**Distance to the site's neighbours and change in volume per atom for point defects in crystals that contain arsenic**

Below are the distance to the site's neighbours and change in volume per atom of 17 point defects in crystals that contain arsenic, as calculated using MACE-MPA-0 in MACE 0.3.16.

| crystal | crystal structure | defect | mean distance to neighbours (Å) | change in volume (%) |
|---|---|---|---|---|
| CaAuAs | P6_3/mmc | 25% La | 3.278 | 0.6 |
| CeAs | rock salt | 12.5% Zr | 2.851 | -4.0 |
| AlIn2As3 | P3m1 | Sn-doped, cell of 24 atoms | 2.743 | 2.5 |
| MnNiCu2As2 | P2_1/m | 25% Sb | 2.736 | 2.1 |
| In3SbAsP | P3m1 | 16.7% S | 2.695 | -0.5 |
| AlGaAsP | I2_12_12_1 | Te-doped, cell of 32 atoms | 2.692 | 1.3 |
| MgSnAs2 | R3m | 14.3% In | 2.665 | 0.8 |
| Al2InAsP2 | Cm | 12.5% Se | 2.653 | 0.7 |
| AlInSbAs | P3m1 | Ga-doped, cell of 36 atoms | 2.633 | 0.0 |
| Ga2AsP | R3m | Sn-doped, cell of 32 atoms | 2.610 | 1.3 |
| Cu3AsSe4 | I-42m | Sn-doped, cell of 32 atoms | 2.600 | 1.0 |
| Ga2SbAs | R3m | Al-doped, cell of 28 atoms | 2.573 | -0.3 |
| Al2Ga2SbAs3 | Fmm2 | Si-doped, cell of 32 atoms | 2.481 | -0.7 |
| FeAs2 | Pnnm | Si-doped, cell of 24 atoms | 2.376 | -0.5 |
| Ca2Be4As3P | Cm | Si-doped, cell of 50 atoms | 2.300 | -0.1 |
| B3SbAs2 | Imm2 | Te-doped, cell of 30 atoms | 2.268 | 1.9 |
| AlGa5As6 | R3 | O-doped, cell of 24 atoms | 2.268 | -3.5 |

Sn-doped AlIn2As3 shows the largest change in volume per atom in the table, at 2.5 %, whilst CeAs with 12.5% Zr shows the smallest, at -4.0 %. The distance to the site's neighbours shows no clear dependence on the change in volume per atom in these results.